### Density and mean nearest-neighbour distance for crystals of space group Pmm2 that contain silicon

Calculated values (r2SCAN, GPAW) of the density and mean nearest-neighbour distance are tabulated for 11 crystals of space group Pmm2 that contain silicon. Mean atomic masses are taken from the formulas, not from the calculations.

| crystal | mean atomic mass (u) | density (g/cm³) | mean nearest-neighbour distance (Å) |
|---|---|---|---|
| Si6GeC5 | 25.1 | 3.569 | 1.934 |
| Si11C | 26.7 | 2.424 | 2.208 |
| Si2Ge3Sn2C | 65.4 | 5.099 | 2.251 |
| Si11Sn | 35.6 | 2.788 | 2.374 |
| Si5Ge3 | 44.8 | 3.520 | 2.382 |
| Si3Ge4Sn | 61.7 | 4.448 | 2.431 |
| SiGe7 | 67.1 | 4.943 | 2.433 |
| SiGe2Sn | 73.0 | 4.860 | 2.505 |
| Si3GeSn4 | 79.0 | 4.784 | 2.570 |
| Ti2NbWSi4 | 60.6 | 6.708 | 2.599 |
| TiMoSi2 | 50.0 | 5.710 | 2.613 |

Density: maximum for Ti2NbWSi4 (6.708 g/cm³), minimum for Si11C (2.424 g/cm³). A tendency is seen for the mean nearest-neighbour distance to be larger in crystals whose density is higher.

An exception is Si2Ge3Sn2C: its density is higher than that of Si3Ge4Sn (5.099 g/cm³ against 4.448 g/cm³), yet its mean nearest-neighbour distance is smaller (2.251 Å against 2.431 Å). For Si6GeC5 and Si5Ge3, the densities nearly coincide at 3.569 g/cm³ and 3.520 g/cm³, whereas the mean nearest-neighbour distance is 1.934 Å for Si6GeC5 and 2.382 Å for Si5Ge3.